**Crystals that contain mercury: Poisson's ratio, density and longitudinal speed of sound**

For 10 crystals that contain mercury, the Poisson's ratio, density and longitudinal speed of sound were calculated with PBE+D3 in CP2K 2026.2. The results are listed in the table below.

| crystal | Poisson's ratio | density (g/cm³) | longitudinal speed of sound (km/s) |
|---|---|---|---|
| HgTe (wurtzite) | 0.37 | 7.617 | 2.64 |
| BaHg (CsCl type) | 0.26 | 7.878 | 2.40 |
| SrHg (CsCl type) | 0.26 | 7.670 | 2.62 |
| Cd5Hg2TeS6 (R3m) | 0.38 | 5.643 | 3.57 |
| Hg3SeS2 (C2) | 0.25 | 8.301 | 2.19 |
| Cd2Hg2SeS3 (P3m1) | 0.38 | 6.244 | 3.40 |
| Hg3TeSeS (P3m1) | 0.40 | 7.708 | 2.79 |
| Cd3HgTe4 (P-43m) | 0.36 | 6.166 | 3.01 |
| LaHg (CsCl type) | 0.34 | 9.710 | 2.93 |
| ZnHg2Te3 (I-4m2) | 0.35 | 7.076 | 2.96 |

Sorted by density, the crystals fall roughly into the reverse order by longitudinal speed of sound. A higher density usually comes with a lower longitudinal speed of sound. LaHg and SrHg run against this tendency. Although the density of LaHg is higher, 9.710 g/cm³ as against 7.670 g/cm³, its longitudinal speed of sound (2.93 km/s) is higher than that of SrHg (2.62 km/s). No crystal in the table exceeds the density of LaHg, which is 9.710 g/cm³, and none falls below that of Cd5Hg2TeS6, which is 5.643 g/cm³.